Listed below are 8 crystals of three elements together with their minimum direct gap, volume per atom, effective hole mass and effective electron mass, as calculated with r2SCAN using GPAW.

```
crystal          structure  minimum direct gap (eV)  volume per atom (Å³)  hole mass (mₑ)  electron mass (mₑ)
KPbBr3    cubic perovskite                    1.967                41.388             0.2                0.22
KAgCl2               P-3m1                    3.261                25.408             1.6                0.39
Ga3InAs4              Amm2                    0.417                24.225             0.1                0.04
Na2PdC2              P-3m1                    1.071                17.906             0.8                0.23
YTaO4                 Cmmm                    3.272                13.224             2.3                0.90
AlGa2N3             P6_3mc                    2.983                11.283             0.6                0.22
SiGe5N8              F-43m                    2.485                 9.642             0.7                0.36
LiAsO3                 R-3                    4.660                 9.620             3.0                0.54
```

Of all entries, LiAsO3 shows the largest minimum direct gap and Ga3InAs4 the smallest, with values of 4.660 eV and 0.417 eV. The table shows a tendency for the minimum direct gap to be larger in crystals whose effective electron mass is larger. The trend does not hold for Na2PdC2 and AlGa2N3. Although the effective electron mass of Na2PdC2 is larger, at 0.23 mₑ compared with 0.22 mₑ, its minimum direct gap is smaller: 1.071 eV against 2.983 eV.